Listed here are 14 films that contain sulfur, each with its band gap, electron affinity and ionisation energy as calculated in VASP at the PBE+D3(BJ) level. These calculations start from structures that had already been relaxed with PBE.

```
crystal           crystal structure    film  band gap (eV)  electron affinity (eV)  ionisation energy (eV)
CdZnS2(11-20)                   R3m   4.0 Å          2.397                   3.690                    6.09
ZnHg2SeS2(11-20)               P3m1  10.4 Å          0.784                   4.775                    5.56
Zn3TeSeS(010)                    Cm   8.2 Å          1.974                   3.670                    5.64
AgGaS2(110)                   I-42d   6.1 Å          1.897                   4.103                    6.00
SnSeS(110)                     Imma   5.4 Å          0.903                   4.803                    5.71
LaSO(110)                      Cmce   8.2 Å          1.950                   1.843                    3.79
RbLuSO(11-20)                   R3m   5.5 Å          1.988                   2.221                    4.21
CdS(10-10)                 wurtzite  14.6 Å          1.357                   4.598                    5.96
CsGaS2(001)                    C2/c   8.3 Å          2.582                   2.648                    5.23
Zn5Se3S2(100)                 I-4m2   8.0 Å          1.973                   3.814                    5.79
LaAgSO(100)                  P4/nmm   4.1 Å          1.432                   3.348                    4.78
Cd2SeS(11-20)                  P3m1   6.4 Å          1.834                   4.113                    5.95
ZnHgSeS(11-20)                 P3m1   4.1 Å          2.042                   3.939                    5.98
Ag2S(010)                      Cmcm  14.8 Å          1.224                   4.227                    5.45
```

On the whole, the electron affinity runs against the band gap: where the band gap is larger, the electron affinity tends to be smaller. The tendency does not hold for CdZnS2(11-20) and LaSO(110). Although the band gap of CdZnS2(11-20) is larger (2.397 eV against 1.950 eV), its electron affinity is larger than that of LaSO(110) (3.690 eV against 1.843 eV). Of all the crystals in the table, CsGaS2(001) has the largest band gap at 2.582 eV, while ZnHg2SeS2(11-20) has the smallest at 0.784 eV.